# The transverse speed of sound, elastic constant C11 and maximum zone-centre phonon frequency without LO shift of crystals that contain germanium

This table covers 14 crystals that contain germanium. The transverse speed of sound, elastic constant C11 and maximum zone-centre phonon frequency without LO shift shown for each were computed with SevenNet-0, and the runs were done in SevenNet.

```
crystal	structure	transverse speed of sound (km/s)	C11 (GPa)	max. phonon at Γ, no LO shift (cm⁻¹)
InAg2Ge	P4/mmm	0.54	78	118.54
LaFeGe	P-62m	1.48	58	289.92
BaAl2AuGe	I4mm	1.57	83	251.26
GeSn3TeS7	R3m	1.93	54	293.80
Co3W3Si2Ge	P-6	2.18	325	362.53
LaNi2SiGe	I4mm	2.26	176	304.20
Ge4Te3Se	Pm-3m	2.47	169	83.29
HfGeN2	P4/mmm	2.64	332	315.62
ZrHfTiGeO8	I-4	2.84	345	726.86
Hf2SiGeO8	I-4	3.38	399	803.68
Mg2HfGeO6	R3	3.47	281	667.59
ZrGe2O6	P-31m	4.20	349	701.54
Mg2SiGeO6	R3	4.70	357	725.47
Si7GeC8	P3m1	5.82	379	844.28
```

In this table, Hf2SiGeO8 has the highest elastic constant C11, at 399 GPa, and GeSn3TeS7 the lowest, at 54 GPa. There is a tendency for the elastic constant C11 and the maximum zone-centre phonon frequency without LO shift to rise together, so a higher elastic constant C11 usually comes with a higher maximum zone-centre phonon frequency without LO shift. The trend does not hold for Ge4Te3Se and GeSn3TeS7. With 169 GPa against 54 GPa, Ge4Te3Se has the higher elastic constant C11, and still its maximum zone-centre phonon frequency without LO shift, at 83.29 cm⁻¹, is lower than that of GeSn3TeS7, at 293.80 cm⁻¹. The mean elastic constant C11 is 346 GPa for the 5 crystals that contain oxygen and 184 GPa for all others.